**Calculated minimum direct gaps for crystals of space group P2_1/c**

Calculations with PBE in VASP were carried out for 11 crystals of space group P2_1/c, and the resulting minimum direct gaps are tabulated below. Prior to these calculations, the structures had been relaxed with PBEsol. The mean atomic mass column follows directly from the formula, not from the calculations.

\begin{tabular}{lrr}
\hline
crystal & minimum direct gap (eV) & mean atomic mass (u) \\
\hline
LiNbO3 & 3.47 & 29.57 \\
SrSiN2 & 3.15 & 35.93 \\
ZrO2 & 3.71 & 41.07 \\
La2YScO6 & 4.26 & 50.77 \\
Sr2ZnWO6 & 3.11 & 52.05 \\
ZrHfO4 & 3.77 & 55.62 \\
WO3 & 1.68 & 57.96 \\
ZrTiPb2O6 & 1.34 & 64.95 \\
TiSnPb2O6 & 1.53 & 67.70 \\
HfTiPb2O6 & 1.36 & 73.68 \\
CsBSe3 & 1.79 & 76.13 \\
\hline
\end{tabular}

Crystals with a larger minimum direct gap tend to have a lower mean atomic mass. La2YScO6 does not follow this tendency. Compared with LiNbO3, it has the larger minimum direct gap (4.26 eV against 3.47 eV), but the higher mean atomic mass (50.77 u against 29.57 u). A minimum direct gap of 4.26 eV is calculated for La2YScO6, the largest value in the table. The smallest, 1.34 eV, belongs to ZrTiPb2O6. A mean minimum direct gap of 1.41 eV is found for the 3 crystals that contain lead, compared with 3.12 eV for the rest.